For 11 crystals that contain manganese, the volume per atom and density given here were computed at the PET-OMat-S+D3(BJ) level using UPET 0.3.1. Unlike the other columns, the mean atomic mass is obtained from the formula rather than from the calculations.

| crystal | structure | mean atomic mass (u) | volume per atom (Å³) | density (g/cm³) |
|---|---|---|---|---|
| MnH4SCl2O | C2 | 20 | 14.69 | 2.23 |
| MnSO4 | Cmcm | 25 | 12.17 | 3.43 |
| MnO2 | P4_2nm | 29 | 9.63 | 5.00 |
| Y2Mn2O7 | Fd-3m | 36 | 11.26 | 5.36 |
| Cs2MnH3F3 | Fmm2 | 42 | 19.46 | 3.61 |
| MnZnCdS3 | Imm2 | 55 | 21.77 | 4.18 |
| BaSrMnWO6 | R-3m | 56 | 13.75 | 6.76 |
| Ba2MnWO6 | Fm-3m | 61 | 14.21 | 7.12 |
| Lu2MnS4 | spinel | 76 | 22.38 | 5.65 |
| MnCdTeSe | R3m | 93 | 29.22 | 5.31 |
| MnBi2Te4 | R-3m | 140 | 30.66 | 7.61 |

Among the crystals listed, MnBi2Te4 has the highest density, at 7.61 g/cm³, while MnH4SCl2O has the lowest, at 2.23 g/cm³. Taken as a whole, the entries with a higher density also show a higher mean atomic mass in most cases. One departure concerns BaSrMnWO6 and MnCdTeSe. The density is 6.76 g/cm³ for BaSrMnWO6 and 5.31 g/cm³ for MnCdTeSe, while the mean atomic mass is 56 u and 93 u respectively, so the mean atomic mass of BaSrMnWO6 is lower despite the higher density. That MnCdTeSe is less dense than BaSrMnWO6 while having heavier atoms is explained by the room those atoms take up. The volume per atom is 29.22 Å³ for MnCdTeSe and 13.75 Å³ for BaSrMnWO6, and density is the ratio of mean atomic mass to volume per atom.